Results for crystals of four elements: density, formation energy and Young's modulus

The table lists the density, formation energy and Young's modulus of 13 crystals of four elements, calculated with SevenNet-l3i5 in SevenNet.

```json
[
  {"crystal": "TaNbW2Mo2 (Amm2)", "density (g/cm³)": 13.79, "formation energy (eV/atom)": -0.11, "Young's modulus (GPa)": 159.6},
  {"crystal": "Hf2SiGe3N8 (Cm)", "density (g/cm³)": 7.58, "formation energy (eV/atom)": -0.57, "Young's modulus (GPa)": 187.7},
  {"crystal": "Mn2GaNiN (P4/mmm)", "density (g/cm³)": 7.54, "formation energy (eV/atom)": -0.29, "Young's modulus (GPa)": 158.8},
  {"crystal": "LaGdCuO4 (Cmcm)", "density (g/cm³)": 7.25, "formation energy (eV/atom)": -2.64, "Young's modulus (GPa)": 130.3},
  {"crystal": "CaZrNi2Sb2 (R3m)", "density (g/cm³)": 6.59, "formation energy (eV/atom)": -0.74, "Young's modulus (GPa)": 90.6},
  {"crystal": "Zr3Ti3In2C2 (P4mm)", "density (g/cm³)": 6.44, "formation energy (eV/atom)": -0.57, "Young's modulus (GPa)": 147.5},
  {"crystal": "YCu2SiGe (I4mm)", "density (g/cm³)": 6.41, "formation energy (eV/atom)": -0.56, "Young's modulus (GPa)": 122.1},
  {"crystal": "Ba2CoNiTe4 (P4mm)", "density (g/cm³)": 6.36, "formation energy (eV/atom)": -0.92, "Young's modulus (GPa)": 34.2},
  {"crystal": "Ge2BiSbTe5 (P1)", "density (g/cm³)": 6.18, "formation energy (eV/atom)": -0.11, "Young's modulus (GPa)": 30.0},
  {"crystal": "ZnCdCuO3 (P3m1)", "density (g/cm³)": 5.87, "formation energy (eV/atom)": -0.90, "Young's modulus (GPa)": 50.2},
  {"crystal": "Mg4ZrHfO8 (C2/m)", "density (g/cm³)": 4.84, "formation energy (eV/atom)": -2.97, "Young's modulus (GPa)": 157.2},
  {"crystal": "MgCd5Se3S3 (P3m1)", "density (g/cm³)": 4.62, "formation energy (eV/atom)": -0.74, "Young's modulus (GPa)": 41.9},
  {"crystal": "Ca4Zr4S7O5 (P1)", "density (g/cm³)": 3.49, "formation energy (eV/atom)": -2.27, "Young's modulus (GPa)": 69.2}
]
```

Hf2SiGe3N8 has the highest Young's modulus in the table, at 187.7 GPa, and Ge2BiSbTe5 the lowest, at 30.0 GPa. In general, the density rises with the Young's modulus, although not in every case. The tendency does not hold between Mg4ZrHfO8 and CaZrNi2Sb2: the Young's modulus is 157.2 GPa for Mg4ZrHfO8 and 90.6 GPa for CaZrNi2Sb2, but the density is 4.84 g/cm³ for Mg4ZrHfO8 and 6.59 g/cm³ for CaZrNi2Sb2, so Mg4ZrHfO8 has the lower density. The Young's modulus hardly separates TaNbW2Mo2 (159.6 GPa) from Mg4ZrHfO8 (157.2 GPa), while the density does: 13.79 g/cm³ against 4.84 g/cm³.